## Computed maximum atomic spin moments of crystals that contain phosphorus

We calculate the maximum atomic spin moments of 11 crystals that contain phosphorus with r2SCAN, using VASP, and collect the results in the table below. We take the crystal structures as relaxed with PBE+U and do not relax them again. We compute the mean atomic mass from the formula rather than from the simulations.

| crystal | max. spin moment of an atom (μB) | mean atomic mass (u) |
|---|---|---|
| Fe3P2O8 (P2_1/c) | 3.7 | 27.50 |
| NiAgP2O7 (Cc) | 1.7 | 30.95 |
| Ni2BiPO6 (Cmcm) | 1.7 | 45.33 |
| CsMn2P6O18 (P-1) | 4.5 | 26.54 |
| CaCoP2O7 (P-1) | 2.7 | 24.81 |
| VCuPO4 (P2_1/c) | 2.6 | 29.92 |
| MnP2F12 (I-42d) | 4.7 | 22.99 |
| CsMn3P5O19 (Cm) | 2.9 | 27.02 |
| V2CdP2O10 (Fdd2) | 1.1 | 29.08 |
| V2MnP2O10 (Fdd2) | 4.7 | 25.25 |
| Cr3PO7 (R3m) | 2.9 | 27.18 |

- The mean atomic mass barely separates CaCoP2O7 (24.81 u) from V2MnP2O10 (25.25 u), while the maximum atomic spin moment does: 2.7 μB against 4.7 μB.
- The mean atomic mass and the maximum atomic spin moment tend to run in opposite directions: where the mean atomic mass is higher, the maximum atomic spin moment is usually smaller.
- A case that does not fit is the comparison of Fe3P2O8 (mean atomic mass 27.50 u, maximum atomic spin moment 3.7 μB) with CaCoP2O7 (mean atomic mass 24.81 u, maximum atomic spin moment 2.7 μB), where the higher mean atomic mass is accompanied by a larger maximum atomic spin moment.
- The 4 crystals that contain manganese have a mean maximum atomic spin moment of 4.2 μB, and the others have one of 2.3 μB.